The table below lists the density and density of states near the Fermi level of 12 crystals of space group P4/mmm that contain aluminium, all of which were calculated with r2SCAN in VASP.

| crystal | density (g/cm³) | DOS within 0.2 eV of the Fermi level (states/eV per atom) |
|---|---|---|
| Al5Mo3 | 5.821 | 0.609 |
| Al5Ni4Pt | 7.652 | 0.399 |
| Cs2AlTlCl6 | 3.624 | 0.078 |
| Ti2Al5Ru | 4.521 | 0.799 |
| TiVAl2 | 4.220 | 0.660 |
| TiTaNbAl5 | 5.886 | 0.320 |
| Al2SbAs | 4.945 | 0.486 |
| Al3Cu2Pt | 8.264 | 0.251 |
| Al5CuW2 | 8.130 | 0.092 |
| TiAlN2 | 4.729 | 0.260 |
| ScAl2GaAs4 | 5.088 | 0.297 |
| Rb2AlTlCl6 | 3.213 | 0.071 |

Knowing the density of states near the Fermi level of a crystal in this table does not give a clear indication of its density. Of all the crystals in the table, Al3Cu2Pt has the highest density at 8.264 g/cm³, while Rb2AlTlCl6 has the lowest density at 3.213 g/cm³.